# Computed band gaps of crystals that contain oxygen

We calculate the band gaps of 9 crystals that contain oxygen with PW91, using FLEUR, and collect the results below. A prior PBEsol relaxation fixes the structures used here. The calculations do not produce the mean atomic mass. The formula determines it.

| crystal | band gap (eV) | mean atomic mass (u) |
|---|---|---|
| CuO (rock salt) | 0.00 | 40 |
| Co2SO (P-6m2) | 0.00 | 41 |
| MgHg3O4 (P3m1) | 0.00 | 86 |
| Pr2CuO4 (I4/mmm) | 0.00 | 58 |
| NaLaTi2O6 (I-42m) | 2.14 | 35 |
| SrCaTi2O6 (I-42m) | 2.27 | 32 |
| TiO2 (P4_2/nmc) | 2.44 | 27 |
| MgZnO2 (R-3m) | 2.70 | 30 |
| YAl2GaO6 (R32) | 2.78 | 31 |

In general, where the mean atomic mass is higher, the band gap is smaller. One exception is YAl2GaO6 compared with TiO2. Its mean atomic mass is higher (31 u against 27 u), while its band gap is larger (2.78 eV against 2.44 eV).